In this example, GPAW and r2SCAN were used to calculate the minimum direct gaps for 6 crystals of space group Amm2, and the results are collected in the table below. The structures used here were relaxed beforehand with a different method, LDA. Strictly speaking, the mean atomic mass is not a result of these calculations but a value that follows from the formula.

| crystal | mean atomic mass (u) | minimum direct gap (eV) |
|---|---|---|
| ZrGeO3 | 42.4 | 3.339 |
| MgZrO3 | 32.7 | 3.003 |
| Al4AsP3 | 34.5 | 1.758 |
| SrHf2PbO6 | 74.8 | 4.298 |
| SrZrO3 | 45.4 | 4.384 |
| BaSrHf2O6 | 67.8 | 4.524 |

Looking down the column, BaSrHf2O6 has the largest minimum direct gap in the table (4.524 eV), while Al4AsP3 has the smallest (1.758 eV). Next, compare mean atomic mass and minimum direct gap. In this table, a higher mean atomic mass usually goes along with a larger minimum direct gap. Looking closely, Al4AsP3 and MgZrO3 do not fit the pattern. The mean atomic mass is 34.5 u for Al4AsP3 and 32.7 u for MgZrO3, while the minimum direct gap is 1.758 eV for Al4AsP3 and 3.003 eV for MgZrO3, so the minimum direct gap of Al4AsP3 is smaller. Here is another way to group the data. Taking only the 3 crystals that contain strontium, the mean minimum direct gap is 4.402 eV. All the others give 2.700 eV.